**Data memo: minimum direct gap, ionisation energy and electron affinity of films with (110) faces that contain sulfur**

Scope: 10 films with (110) faces that contain sulfur. Quantities: minimum direct gap, ionisation energy and electron affinity. Method: PBE, run in GPAW 26.7.0.

```
crystal,crystal structure,film,minimum direct gap (eV),ionisation energy (eV),electron affinity (eV)
SrS(110),rock salt,12.8 Å,2.2,4.1,1.940
Pb2SeS(110),P4/mmm,12.2 Å,1.1,4.5,3.327
Pb5TeS4(110),C2/m,8.2 Å,1.1,4.6,3.510
CuInS2(110),I-42d,7.9 Å,0.7,5.1,4.438
Li2S(110),antifluorite,6.1 Å,3.3,5.3,2.143
AgPS3(110),C2/m,22.6 Å,1.5,5.7,4.292
Mg2SO(110),P4/mmm,4.9 Å,3.0,6.0,2.929
ZnS(110),zinc blende,3.8 Å,2.8,6.1,3.334
HfSnS4(110),Imma,10.4 Å,1.1,6.2,5.180
Si5Se2S8(110),–,"10 Å, Se at the surface",2.2,6.3,4.213
```

Of all entries, Li2S(110) has the largest minimum direct gap (3.3 eV). The smallest belongs to CuInS2(110) (0.7 eV). As a rule, the electron affinity is smaller for the crystals whose minimum direct gap is larger. Compare Si5Se2S8(110) and Pb2SeS(110). The minimum direct gap is 2.2 eV for Si5Se2S8(110) and 1.1 eV for Pb2SeS(110), and the electron affinity is 4.213 eV for Si5Se2S8(110) and 3.327 eV for Pb2SeS(110). The crystal with the larger minimum direct gap thus has the larger electron affinity, against the tendency.